**Crystals that contain zirconium, with calculated volume per atom, density, band gap and Debye temperature**

Using SIESTA 5.4.2 and RPBE, the volume per atom, density, band gap and Debye temperature were calculated for 9 crystals that contain zirconium. The results are tabulated below.

| crystal | volume per atom (Å³) | density (g/cm³) | band gap (eV) | elastic Debye temperature (K) |
|---|---|---|---|---|
| ZrTa (Cmmm) | 20.61 | 10.966 | 0.000 | 211.0 |
| ZrW (Cmmm) | 18.95 | 12.052 | 0.000 | 251.9 |
| ZrW2Mo (P2/m) | 17.48 | 13.174 | 0.000 | 309.2 |
| ZrC (zinc blende) | 16.75 | 5.116 | 0.530 | 364.8 |
| Zr4Co4Sb3As (P-43m) | 18.84 | 7.644 | 1.052 | 393.1 |
| ZrO2 (I4_1/amd) | 14.90 | 4.576 | 3.767 | 394.9 |
| ZrSnO3 (cubic perovskite) | 14.82 | 5.780 | 1.825 | 476.5 |
| ZrGeO3 (cubic perovskite) | 14.38 | 4.891 | 1.333 | 519.2 |
| SrZrO3 (cubic perovskite) | 14.91 | 5.053 | 3.211 | 559.1 |

There is a general tendency for the band gap to increase along with the Debye temperature, with some departures from it. One departure concerns ZrGeO3 and ZrO2. The Debye temperature is 519.2 K for ZrGeO3 and 394.9 K for ZrO2, while the band gap is 1.333 eV and 3.767 eV respectively, so the band gap of ZrGeO3 is smaller despite the higher Debye temperature. Although their Debye temperatures are almost equal, at 393.1 K and 394.9 K, Zr4Co4Sb3As and ZrO2 differ markedly in band gap: 1.052 eV against 3.767 eV.

Calculations with RPBE usually underestimate band gaps relative to measurement.